### Static permittivity, birefringence, mean nearest-neighbour distance and refractive index computed for a set of crystals of two elements

For 8 crystals of two elements, the static permittivity, birefringence, mean nearest-neighbour distance and refractive index were calculated with r2SCAN+D3(BJ)-ATM using the unnamed code, and the results are given below.

| crystal | structure | static relative permittivity | birefringence, extraordinary less ordinary index | mean nearest-neighbour distance (Å) | long-wavelength refractive index |
|---|---|---|---|---|---|
| ZnTe | zinc blende | 10.33 | 0.00 | 2.63 | 2.8 |
| BeTe | zinc blende | 8.12 | 0.00 | 2.44 | 2.6 |
| AlN | rock salt | 17.37 | 0.00 | 2.01 | 2.2 |
| AlP | zinc blende | 9.44 | 0.00 | 2.36 | 2.7 |
| SiO2 | P3_221 | 4.50 | 0.01 | 1.61 | 1.6 |
| SnO2 | P3_221 | 7.96 | 0.04 | 1.95 | 1.9 |
| GeC | P6_3mc | 10.49 | 0.04 | 1.97 | 2.7 |
| SiS2 | P3_221 | 8.30 | 0.12 | 2.14 | 2.3 |

Of all entries, the mean nearest-neighbour distance of ZnTe was largest (2.63 Å), and that of SiO2 was smallest (1.61 Å). As a tendency, the refractive index was higher for crystals with a larger mean nearest-neighbour distance. SiS2 was an exception when compared with GeC. Its mean nearest-neighbour distance was larger, 2.14 Å against 1.97 Å, and yet its refractive index was lower, 2.3 against 2.7. Although SnO2 and GeC were nearly matched in mean nearest-neighbour distance (1.95 Å against 1.97 Å), the refractive index came out at 1.9 for SnO2 and 2.7 for GeC.